The table below lists the density and density of states near the Fermi level of 7 crystals that contain platinum, calculated with optPBE-vdW in VASP 6.6.1.

```
crystal             density (g/cm³)  DOS within 0.2 eV of the Fermi level (states/eV per atom)
Ni3Pt (Cu3Au type)           12.478                                                        1.7
Pt3Sn (P6_3/mmc)             17.147                                                        0.6
TiPtSiGe (Pmn2_1)             8.765                                                        0.5
Au3Pt (P-6m2)                18.520                                                        0.4
Zn3Pt (P-6m2)                10.550                                                        0.4
Cu2Pt (I4/mmm)               13.292                                                        0.4
Pt6SiGe2 (P-62m)             15.776                                                        0.2
```

In the table, Au3Pt has the highest density and TiPtSiGe the lowest, with values of 18.520 g/cm³ and 8.765 g/cm³ respectively. Comparing the density with the density of states near the Fermi level, we find no clear pattern connecting the two for these crystals.